For 14 crystals that contain bromine, I calculated mean nearest-neighbour distance, band gap and density with vdW-DF-cx in SIESTA, and the table collects them.

| crystal | structure | mean nearest-neighbour distance (Å) | band gap (eV) | density (g/cm³) |
|---|---|---|---|---|
| Bi2BrClO2 | Imma | 2.603 | 2.164 | 8.013 |
| AgBr | rock salt | 2.874 | 0.888 | 6.569 |
| CdHgPBr | Pmm2 | 2.557 | 0.918 | 6.003 |
| MnIrBr6 | C2/c | 2.479 | 0.000 | 5.739 |
| TiMnIr2Br12 | C2 | 2.503 | 0.472 | 5.628 |
| GaCuI3Br | Cm | 2.761 | 0.000 | 5.589 |
| CuBr | zinc blende | 2.454 | 0.899 | 5.236 |
| AgBr | zinc blende | 2.695 | 1.296 | 5.173 |
| NbBr4 | C2/m | 2.529 | 0.729 | 5.055 |
| CsInBrCl | P4mm | 3.413 | 2.684 | 4.695 |
| VInP2Br2 | P-6m2 | 2.623 | 0.000 | 4.646 |
| RbBr | rock salt | 3.449 | 4.554 | 3.346 |
| LiAlBrN | R3m | 2.056 | 0.000 | 2.882 |
| K3LaBr6 | Fm-3m | 3.179 | 3.927 | 2.881 |

Of all entries, Bi2BrClO2 shows the highest density, 8.013 g/cm³, and K3LaBr6 the lowest, 2.881 g/cm³. For these crystals, knowing the density tells you little about the mean nearest-neighbour distance. Between LiAlBrN and K3LaBr6 there is little difference in density (2.882 g/cm³ vs. 2.881 g/cm³), but a clear one in mean nearest-neighbour distance (2.056 Å vs. 3.179 Å).